# Results for crystals that contain cobalt: maximum atomic spin moment and Fermi velocity

Below are 12 crystals that contain cobalt with their maximum atomic spin moment and Fermi velocity. All values were calculated with PBE using GPAW. For the structures, we relied on a prior relaxation with PBEsol.

| crystal | structure | max. spin moment of an atom (μB) | mean Fermi velocity (×10⁵ m/s) |
|---|---|---|---|
| Co2IrRu | P4/mmm | 0.77 | 4.1 |
| Co2NiRu | P3m1 | 1.70 | 2.8 |
| AlFeCoNi | P4mm | 2.75 | 2.5 |
| CoCu | Cmmm | 1.64 | 3.3 |
| MnCoPb | half-Heusler | 3.30 | 2.7 |
| CoCu | P-3m1 | 1.60 | 4.6 |
| Co2Cu | P-3m1 | 1.60 | 3.8 |
| CoNiRu | P3m1 | 1.36 | 3.0 |
| Co3Ir | Cu3Au type | 1.23 | 3.0 |
| CoNiPt | P3m1 | 1.83 | 3.4 |
| CoIrRu | I4mm | 0.93 | 4.0 |
| MnAlFeCo | F-43m | 2.30 | 1.0 |

The Fermi velocity ranges from 1.0 ×10⁵ m/s for MnAlFeCo up to 4.6 ×10⁵ m/s for CoCu (P-3m1). On the whole, a larger maximum atomic spin moment goes along with a lower Fermi velocity in this table. Compare CoCu (P-3m1) with Co3Ir. Although the maximum atomic spin moment of CoCu (P-3m1) is larger (1.60 μB against 1.23 μB), its Fermi velocity is higher, at 4.6 ×10⁵ m/s against 3.0 ×10⁵ m/s. For the 3 crystals that contain copper, the mean Fermi velocity comes to 3.9 ×10⁵ m/s. The remaining crystals average 2.9 ×10⁵ m/s.